## Computed values for films that contain silicon: work function, density of states near the Fermi level and surface energy

The following data cover 7 films that contain silicon. Their work function, density of states near the Fermi level and surface energy were calculated with PBE, using VASP 6.6.1.

```
crystal          crystal structure    film  work function (eV)  DOS within 0.2 eV of the Fermi level (states/eV per atom)  surface energy (J/m²)
LaNi2SiSn(100)                I4mm   6.4 Å               3.605                                                        0.8                   1.22
Pd6SiGe2(10-10)              P-62m   5.8 Å               4.593                                                        0.4                   1.22
NiSi(010)                     Pnma   8.5 Å               4.815                                                        0.4                   1.84
TiTaSi2(100)                  Cmmm  10.7 Å               4.090                                                        0.7                   1.97
TaReSi4(100)                  C2/m   7.9 Å               4.910                                                        0.6                   1.97
LaRu2Si2(101)               I4/mmm   7.8 Å               4.532                                                        0.8                   1.98
W3MoSi8(010)                  Cmmm  11.8 Å               4.474                                                        0.5                   2.46
```

No clear pattern links the surface energy to the density of states near the Fermi level in these data. A nearly identical surface energy need not mean a similar density of states near the Fermi level, as TaReSi4(100) (1.97 J/m², 0.6 states/eV per atom) and LaRu2Si2(101) (1.98 J/m², 0.8 states/eV per atom) show.